For this part of the report, 6 crystals of space group Fmm2 that contain sulfur were calculated with SevenNet-l3i5 in SevenNet 0.13.0, and their formation energy, density and lattice parameter a are given in the table.

```
crystal       formation energy (eV/atom)  density (g/cm³)   a (Å)
ZnAu2GeSe2S2                     -0.1763              6.6   7.780
ZnAg2GeSe2S2                     -0.3339              5.0   7.696
ZnCu2GeSe2S2                     -0.4027              4.9   7.672
CdCu2SiSe2S2                     -0.4491              4.8   7.940
Li2ZnGeSe2S2                     -0.8230              3.5   7.641
K2Sr8Si3S5                       -1.0195              3.2  12.148
```

- Of all the crystals in the table, K2Sr8Si3S5 had the largest lattice parameter a (12.148 Å), and Li2ZnGeSe2S2 had the smallest lattice parameter a (7.641 Å).
- Across the table, the formation energy did not follow the lattice parameter a in any clear way.
- Although the lattice parameter a of ZnCu2GeSe2S2 (7.672 Å) was very close to that of Li2ZnGeSe2S2 (7.641 Å), the formation energy was clearly different: -0.4027 eV/atom for ZnCu2GeSe2S2 and -0.8230 eV/atom for Li2ZnGeSe2S2.

It should be kept in mind that calculations of this kind cannot tell whether every one of these crystals can be made. Some have only been proposed on paper.